### Values of band gaps in crystals that contain barium

For 11 crystals that contain barium, the band gaps were calculated with PBE in ABINIT and are given below. All calculations start from structures previously relaxed with PBEsol. Unlike the other columns, the mean atomic mass does not come from the calculations but from the formula.

\begin{tabular}{lrrr}
\hline
crystal & structure & band gap (eV) & mean atomic mass (u) \\
\hline
BaCaTi2O6 & Fm-3m & 1.892 & 36.91 \\
BaCaNb2O6 & P4/mmm & 0.000 & 45.92 \\
BaTiO3 & Amm2 & 2.164 & 46.64 \\
BaSrZr2O6 & Pmm2 & 3.315 & 50.34 \\
Ba2ZrTiO6 & P4/mmm & 2.287 & 50.97 \\
Ba2TaAlO6 & P4/mmm & 0.996 & 57.86 \\
Ba2ZrPbO6 & Fm-3m & 2.250 & 66.91 \\
Ba2TaSnO6 & P4/mmm & 0.000 & 67.03 \\
BaCaI2F2 & R3m & 3.581 & 78.20 \\
BaIBr & half-Heusler & 4.089 & 114.71 \\
BaSr2Ca3Hg4 & Pm & 0.000 & 123.52 \\
\hline
\end{tabular}

No systematic dependence of the mean atomic mass on the band gap is apparent. Band gaps from PBE typically fall below experimental values.